Below are calculated c-axis products of resistivity and mean free path for 8 crystals that contain aluminium. The values come from PBEsol calculations run in GPAW 26.7.0. The column for mean atomic mass is derived from the formula alone.

| crystal | structure | mean atomic mass (u) | c-axis product of resistivity and mean free path (×10⁻¹⁶ Ω m²) |
|---|---|---|---|
| AlGaIr2 | P4/mmm | 120.3 | 20.5 |
| TiNbAlW | P4mm | 87.9 | 28.0 |
| ZrAl | P4/mmm | 59.1 | 12.6 |
| AlGaCo2 | P4/mmm | 53.6 | 18.2 |
| AlCoCu | P3m1 | 49.8 | 11.6 |
| AlCu | R-3m | 45.3 | 9.8 |
| Al2Cu | P-3m1 | 39.2 | 13.8 |
| Al4Cu | I4/m | 34.3 | 5.9 |

A larger c-axis product of resistivity and mean free path mostly goes with a higher mean atomic mass. The trend does not hold for Al2Cu compared with AlCoCu. With a c-axis product of resistivity and mean free path of 13.8 ×10⁻¹⁶ Ω m² against 11.6 ×10⁻¹⁶ Ω m², Al2Cu still has the lower mean atomic mass, 39.2 u against 49.8 u. Splitting the table into the 4 crystals that contain copper and the rest gives mean c-axis products of resistivity and mean free path of 10.3 ×10⁻¹⁶ Ω m² and 19.8 ×10⁻¹⁶ Ω m².